Density, formation energy and volume per atom across crystals that contain barium

For 9 crystals that contain barium, the density, formation energy and volume per atom were calculated with MACE-MPA-0, using MACE. The results are collected in the table that follows. Mean atomic masses follow from the chemical formulas and are therefore not computed quantities.

```
crystal             mean atomic mass (u)  density (g/cm³)  formation energy (eV/atom)  volume per atom (Å³)
BaO2 (fluorite)                       56            4.694                     -1.4036                  20.0
Ba2SiGeO6 (P2_1)                      47            4.522                     -2.7788                  17.3
Ba2TlRuO6 (Fm-3m)                     68            7.387                     -1.7795                  15.2
BaTiAl2O6 (I-42m)                     34            5.013                     -2.8121                  11.1
BaSi2 (P6/mmm)                        64            4.175                     -0.3236                  25.7
BaZrAl4Si4 (P2/m)                     45            3.570                     -0.2017                  20.9
Ba8Sb4H2O (I4/mmm)                   107            5.063                     -1.1893                  35.1
BaCd2Sb2 (P-3m1)                     121            6.057                     -0.5520                  33.2
BaPbO2 (P4/mmm)                       94            7.796                     -1.8410                  20.1
```

The largest volume per atom in the table belongs to Ba8Sb4H2O (35.1 Å³), the smallest to BaTiAl2O6 (11.1 Å³). Broadly speaking, volume per atom and formation energy increase together in this table. The tendency does not hold everywhere. For Ba8Sb4H2O, the volume per atom is 35.1 Å³, above the 20.9 Å³ of BaZrAl4Si4, but the formation energy of Ba8Sb4H2O, -1.1893 eV/atom, is lower than that of BaZrAl4Si4, -0.2017 eV/atom. A mean volume per atom of 19.8 Å³ is found for the 6 entries that contain oxygen, compared with 26.6 Å³ for the rest.